Computed maximum shift of a host atom, outward shift of the neighbours and defect formation energy for point defects in crystals that contain germanium

For 13 point defects in crystals that contain germanium, the table gives the maximum shift of a host atom, outward shift of the neighbours and defect formation energy as calculated with SevenNet-l3i5 in SevenNet 0.13.0.

```
crystal	crystal structure	defect	max. shift of a host atom (Å)	mean outward shift of neighbours (Å)	defect formation energy (eV)
HfGeSn2O8	Imm2	Hf-on-Sn antisite (site 1 of 2), cell of 36 atoms	0.0	-0.007	-5.831
Si2GeSnC2	P3m1	Ge vacancy, cell of 23 atoms	0.4	-0.406	-0.126
Si2Ge5Sn	P3m1	Si-on-Ge antisite (site 5 of 5), cell of 32 atoms	0.1	-0.053	0.257
Si4Ge3Sn4C5	Pm	Ge-on-Si antisite (site 2 of 4), cell of 32 atoms	0.1	0.090	0.737
Li2CdGe2Sn	R3m	Li vacancy (10-fold site), cell of 23 atoms	0.1	-0.026	0.949
Ge5C	C2/m	C vacancy, cell of 23 atoms	0.4	-0.133	1.061
GeSn	wurtzite	Sn vacancy, cell of 35 atoms	0.5	-0.433	1.410
Ge	P6_3/mmc	Ge vacancy (site 2 of 2), cell of 31 atoms	0.4	-0.368	1.561
SiGe6Sn5	P3m1	Sn vacancy (site 1 of 5), cell of 35 atoms	0.6	-0.461	1.570
SiGe7	R3m	Ge vacancy (site 3 of 3), +1.6% biaxial strain in the (111) plane, cell of 31 atoms	0.4	-0.377	1.869
TiNbGe4	F222	Nb vacancy, cell of 35 atoms	0.2	-0.051	2.576
SiGe3O8	P2	O vacancy (site 2 of 4), cell of 23 atoms	0.4	-0.058	4.014
SiGeSn2O8	Immm	Sn vacancy, cell of 23 atoms	0.2	0.098	10.009
```

The largest outward shift of the neighbours belongs to the Sn vacancy in SiGeSn2O8, with 0.098 Å. At the other end, the outward shift of the neighbours of the Sn vacancy in SiGe6Sn5 is smallest, with -0.461 Å. In most cases, the crystal with the larger maximum shift of a host atom has the smaller outward shift of the neighbours. Compared with the Si-on-Ge antisite in Si2Ge5Sn, the Sn vacancy in SiGeSn2O8 has a larger maximum shift of a host atom (0.2 Å against 0.1 Å) but a larger outward shift of the neighbours (0.098 Å against -0.053 Å), contrary to the trend. Averaged over the 3 crystals that contain oxygen, the outward shift of the neighbours is 0.011 Å, compared with -0.222 Å for the rest. We treat the defects as neutral and take the pure elements as the reservoirs for exchanged atoms.